Here is what I got for 10 crystals that contain hydrogen. The table lists their band gap, formation energy and mean nearest-neighbour distance, all calculated with PBE+D3(BJ) in CP2K 2026.2.

| crystal | structure | band gap (eV) | formation energy (eV/atom) | mean nearest-neighbour distance (Å) |
|---|---|---|---|---|
| AlH3O3 | P2_12_12_1 | 5.9 | -1.792 | 1.1312 |
| AlHO2 | Pnma | 5.9 | -2.365 | 1.3713 |
| Li2HN | R3m | 2.9 | -0.523 | 1.4470 |
| LiPH2O2 | C2/m | 5.3 | -1.385 | 1.5410 |
| Li2HIO | Pnma | 4.4 | -1.563 | 1.6888 |
| AuBiH4 | Cmmm | 0.0 | 0.459 | 1.8641 |
| CaPbH4 | Pmn2_1 | 0.0 | -0.097 | 2.3091 |
| SrCaH4 | Pmn2_1 | 3.0 | -0.631 | 2.3449 |
| Ca5Ge3H | I4/mcm | 0.0 | -0.685 | 2.5626 |
| CsH | rock salt | 2.3 | -0.226 | 3.1766 |

The formation energy and the band gap run against each other fairly well: a higher formation energy mostly means a smaller band gap, with some exceptions. One case that doesn't fit is Li2HN compared with Ca5Ge3H. The formation energy of Li2HN is -0.523 eV/atom and that of Ca5Ge3H is -0.685 eV/atom, but the band gap of Li2HN (2.9 eV) is larger than the 0.0 eV of Ca5Ge3H. The mean formation energy is -1.776 eV/atom among the 4 crystals that contain oxygen, against -0.284 eV/atom among those that don't. The formation energy ranges from -2.365 eV/atom for AlHO2 up to 0.459 eV/atom for AuBiH4.